**Computed elastic constant C11, Young's modulus and minimum optical phonon frequency of crystals that contain tellurium**

All values in the following table come from PET-MAD-S 1.6 calculations in UPET and give the elastic constant C11, Young's modulus and minimum optical phonon frequency of 14 crystals that contain tellurium.

| crystal | structure | C11 (GPa) | Young's modulus (GPa) | min. optical phonon at Γ (cm⁻¹) |
|---|---|---|---|---|
| Zn5TeS4 | R3m | 116.14 | 82.7 | 40.13 |
| LaTeF | P4/nmm | 109.98 | 78.0 | 62.53 |
| Zn5Te2S3 | R3m | 105.05 | 76.6 | 36.32 |
| PtPb3TeSe3 | P4/mmm | 121.60 | 67.0 | −96.99 |
| Li5GaTeN2 | P4/mmm | 57.16 | 60.3 | 84.51 |
| SnPb4Te5 | I4/mmm | 65.42 | 51.7 | −44.82 |
| MgZnTe2 | R3m | 67.14 | 45.5 | 43.28 |
| PdTe2 | Pa-3 | 83.67 | 43.4 | 51.92 |
| Mg3Te2Se | I-4m2 | 62.44 | 39.4 | 53.52 |
| HgTe | wurtzite | 59.25 | 37.4 | 22.21 |
| Tl2CuAgTe4 | I-4 | 52.74 | 37.2 | 37.90 |
| Cd5Te4Se | I-4 | 53.60 | 35.0 | 39.52 |
| Hg5TeSe4 | I-4m2 | 67.47 | 34.3 | 21.66 |
| MgCu2PbTe4 | I-4 | 53.24 | 34.0 | 47.79 |

Of all the crystals in the table, Zn5TeS4 has the highest Young's modulus at 82.7 GPa, while MgCu2PbTe4 has the lowest at 34.0 GPa. Crystals with a higher Young's modulus mostly have a higher elastic constant C11 as well, although the trend is not strict. One exception to this is Li5GaTeN2, which has a higher Young's modulus than Hg5TeSe4 (60.3 GPa against 34.3 GPa), yet its elastic constant C11 of 57.16 GPa is lower than the 67.47 GPa of Hg5TeSe4. For the 3 crystals that contain zinc, the Young's modulus averages 68.3 GPa, whereas the other crystals come to 47.1 GPa on average. Where the table gives a negative phonon frequency, the value is really imaginary, and this tells us that the structure as written is not stable.